### Calculated surface energy and net spin moment per atom for films with (110) faces that contain silicon

Using Quantum ESPRESSO with PBEsol, the surface energy and net spin moment per atom of 7 films with (110) faces that contain silicon were calculated, and they are listed in the following table.

```json
[
  {"crystal": "CoSi(110)", "crystal structure": "CsCl type", "film": "7.8 Å", "surface energy (J/m²)": 1.151, "net moment per atom (μB)": 0.1},
  {"crystal": "Fe3Si(110)", "crystal structure": "Fm-3m", "film": "5.9 Å", "surface energy (J/m²)": 2.601, "net moment per atom (μB)": 1.5},
  {"crystal": "CrRu2Si(110)", "crystal structure": "Heusler", "film": "4.1 Å", "surface energy (J/m²)": 2.557, "net moment per atom (μB)": 0.4},
  {"crystal": "NiMoSi(110)", "crystal structure": "half-Heusler", "film": "7.8 Å", "surface energy (J/m²)": 1.959, "net moment per atom (μB)": 0.2},
  {"crystal": "CoSi2(110)", "crystal structure": "P4/mmm", "film": "9.5 Å", "surface energy (J/m²)": 1.373, "net moment per atom (μB)": 0.0},
  {"crystal": "MnCo2Si(110)", "crystal structure": "Heusler", "film": "3.9 Å", "surface energy (J/m²)": 2.475, "net moment per atom (μB)": 1.1},
  {"crystal": "CdCoIrSi(110)", "crystal structure": "P4mm", "film": "6.0 Å", "surface energy (J/m²)": 1.884, "net moment per atom (μB)": 0.2}
]
```

Fe3Si(110) has the highest surface energy in the table, 2.601 J/m², and CoSi(110) has the lowest, 1.151 J/m². Crystals with a higher surface energy mostly have a larger net spin moment per atom as well.

The tendency does not hold for CrRu2Si(110) and MnCo2Si(110). Although the surface energy of CrRu2Si(110) is higher (2.557 J/m² against 2.475 J/m²), its net spin moment per atom is smaller (0.4 μB against 1.1 μB). With a surface energy of 2.601 J/m², Fe3Si(110) is very close to CrRu2Si(110) (2.557 J/m²), but its net spin moment per atom of 1.5 μB differs clearly from the 0.4 μB of CrRu2Si(110). Taking the 4 crystals that contain cobalt separately, their mean surface energy is 1.721 J/m², compared with 2.372 J/m² for the remaining crystals.